### Comparing crystals of space group I4/mmm that contain cadmium by formation energy and minimum optical phonon frequency

The table below lists the formation energy and minimum optical phonon frequency of 13 crystals of space group I4/mmm that contain cadmium, all calculated with PET-OMAD-S in UPET.

| crystal | formation energy (eV/atom) | min. optical phonon at Γ (cm⁻¹) |
|---|---|---|
| Ti2Cd | −0.11 | 108.13 |
| Zr2Cd | −0.15 | 97.89 |
| ZrCd2 | −0.15 | 97.21 |
| Hf2Cd | −0.11 | 86.28 |
| ZrCd3 | −0.10 | 70.14 |
| SrCd2Si2 | −0.27 | 52.19 |
| LaCd4 | −0.21 | 51.99 |
| Cd2SnS3 | −0.51 | 45.32 |
| Cd4CCl4 | −0.32 | 44.43 |
| SrCd2Ge2 | −0.34 | 38.51 |
| Cd2SnSe3 | −0.46 | 30.48 |
| Cd3Te2Se | −0.31 | 11.26 |
| Ca2CdH6 | −0.31 | −305.37 |

The highest formation energy in the table belongs to ZrCd3 (−0.10 eV/atom), the lowest formation energy to Cd2SnS3 (−0.51 eV/atom). There is a rough trend that the formation energy is higher where the minimum optical phonon frequency is higher. Cd2SnS3 and Ca2CdH6 do not follow this. The minimum optical phonon frequency of Cd2SnS3 is higher (45.32 cm⁻¹ versus −305.37 cm⁻¹), but its formation energy of −0.51 eV/atom is lower than the −0.31 eV/atom of Ca2CdH6. A negative value in the phonon table marks an imaginary frequency, which means the structure is not stable in this form.